We calculate the minimum direct gap, surface energy, electron affinity and ionisation energy of 13 films that contain indium. We use r2SCAN and run the calculations in GPAW 26.7.0. The table below shows the results.

| crystal | crystal structure | film | minimum direct gap (eV) | surface energy (J/m²) | electron affinity (eV) | ionisation energy (eV) |
|---|---|---|---|---|---|---|
| AlInO3(11-20) | R3c | 5.2 Å | 2.1 | 1.4 | 4.5 | 6.6 |
| InAs(001) | Pa-3 | 11.3 Å | 0.6 | 0.5 | 4.4 | 5.0 |
| AlIn2P2N(11-20) | P3m1 | 7.7 Å | 1.2 | 0.7 | 4.4 | 5.5 |
| In3AsP2(010) | Imm2 | 18.9 Å | 1.0 | 0.7 | 4.2 | 5.2 |
| Li2InSbSe4(100) | I-4m2 | 5.6 Å | 0.9 | 0.1 | 4.1 | 5.0 |
| In2O3(0001) | R-3c | 4.9 Å | 1.6 | 1.4 | 4.1 | 5.7 |
| AlIn2SbP2(010) | Imm2 | 8.6 Å | 1.0 | 0.7 | 4.0 | 4.8 |
| Al2InAs3(11-20) | P3m1 | 8.2 Å | 1.8 | 0.7 | 4.0 | 5.5 |
| Ga2InAs3(010) | Cmc2_1 | 10.6 Å | 1.2 | 0.6 | 3.9 | 5.1 |
| AlInAsP(100) | Pmn2_1 | 8.2 Å | 1.8 | 0.8 | 3.9 | 5.6 |
| AlInSbP(11-20) | R3m | 8.5 Å | 1.5 | 0.6 | 3.9 | 5.3 |
| In5Sb3P2(100) | Imm2 | 4.4 Å | 1.7 | 0.4 | 3.6 | 5.2 |
| Al2In3As3P2(010) | Cm | 4.1 Å | 2.3 | 0.6 | 3.6 | 5.7 |

The table shows a trend. The ionisation energy is usually higher in crystals whose minimum direct gap is larger. AlIn2P2N(11-20) has a minimum direct gap of 1.2 eV and an ionisation energy of 5.5 eV. In5Sb3P2(100) has a larger minimum direct gap, 1.7 eV. Its ionisation energy, 5.2 eV, is nonetheless lower. This pair goes against the trend.